Mean nearest-neighbour distance, surface energy and density of states near the Fermi level across films with (100) faces that contain molybdenum

The table holds calculated mean nearest-neighbour distance, surface energy and density of states near the Fermi level for 8 films with (100) faces that contain molybdenum. All runs used LDA in VASP.

```
crystal	crystal structure	film	mean nearest-neighbour distance (Å)	surface energy (J/m²)	DOS within 0.2 eV of the Fermi level (states/eV per atom)
WMoN2(100)	Pnnm	7.3 Å	2.090	2.51	0.420
W3Mo2(100)	C2/m	12.8 Å	2.614	3.80	0.733
CaMoS2Cl(100)	I-4m2	3.8 Å	2.322	0.83	0.880
MoSnO4(100)	Cmmm	13.2 Å	1.988	0.82	0.504
TaWMo(100)	Fmm2	4.7 Å	2.518	3.87	1.397
Ti3MoN2(100)	Imm2	8.2 Å	1.998	2.30	0.756
WMoSi4(100)	C2/m	3.9 Å	2.480	2.68	1.177
Li3AlMo2O6(100)	C2/m	13.5 Å	1.932	2.65	0.248
```

As a rule, the surface energy is higher where the mean nearest-neighbour distance is larger, with some exceptions. Compare CaMoS2Cl(100) with Li3AlMo2O6(100): CaMoS2Cl(100) has the larger mean nearest-neighbour distance (2.322 Å versus 1.932 Å), but a surface energy (0.83 J/m²) that is lower than that of Li3AlMo2O6(100) (2.65 J/m²).